We calculated the net spin moments per atom of 9 crystals that contain cobalt using r2SCAN-L as implemented in VASP. The table below collects the values. Before these calculations, the crystal structures had been relaxed with PBEsol. The mean atomic mass in the table was not a result of the calculations. It followed directly from the chemical formula.

| crystal | net moment per atom (μB) | mean atomic mass (u) |
|---|---|---|
| CoCuPdPt (Pmmm) | 0.661 | 106 |
| CoAg (R-3m) | 0.869 | 83 |
| CoPdPtRu (Pmmm) | 0.940 | 115 |
| ZnFeCo2 (Heusler) | 1.233 | 60 |
| ZnFe2Co4Si (P4/mmm) | 1.251 | 55 |
| ZnFe2Co4Si (P4/nmm) | 1.264 | 55 |
| FeCo2Si (Heusler) | 1.410 | 50 |
| Mn2Fe3Co (P-3m1) | 1.867 | 56 |
| MnFe3Co2 (P-3m1) | 2.137 | 57 |

Where the net spin moment per atom was larger, the mean atomic mass was usually lower. The tendency did not hold for MnFe3Co2 and ZnFe2Co4Si (P4/mmm). Although MnFe3Co2 had the larger net spin moment per atom, 2.137 μB against 1.251 μB, its mean atomic mass was higher (57 u against 55 u).